### Crystals of two elements compared by elastic constant C12 and density

This table covers 10 crystals of two elements. Their elastic constant C12 and density were calculated in SevenNet at the SevenNet-l3i5 level.

| crystal | structure | C12 (GPa) | density (g/cm³) |
|---|---|---|---|
| AlAg2 | I4/mmm | 97.0 | 7.8 |
| Al4Co | R-3m | 86.0 | 3.7 |
| Fe3Si | Pm-3n | 91.5 | 7.2 |
| VMn2 | P6_3/mmc | 210.8 | 7.7 |
| ZnF2 | rutile | 83.2 | 4.7 |
| ZrIr3 | Cu3Au type | 218.8 | 17.5 |
| GeO2 | P3_221 | 21.3 | 4.0 |
| ZrO2 | P4_2/nmc | 215.3 | 5.8 |
| TiAg3 | P6_3/mmc | 94.5 | 8.7 |
| RuSi | P2_13 | 108.3 | 8.0 |

As the density rises, the elastic constant C12 mostly rises too, though not in every case. Compare TiAg3 and ZrO2: TiAg3 has the higher density, 8.7 g/cm³ against 5.8 g/cm³, yet its elastic constant C12 of 94.5 GPa is lower than the 215.3 GPa found for ZrO2. In this set, the elastic constant C12 is highest for ZrIr3 (218.8 GPa) and lowest for GeO2 (21.3 GPa). The density of AlAg2 is 7.8 g/cm³ and that of VMn2 is 7.7 g/cm³, nearly equal, but the elastic constants C12 differ clearly, 97.0 GPa versus 210.8 GPa.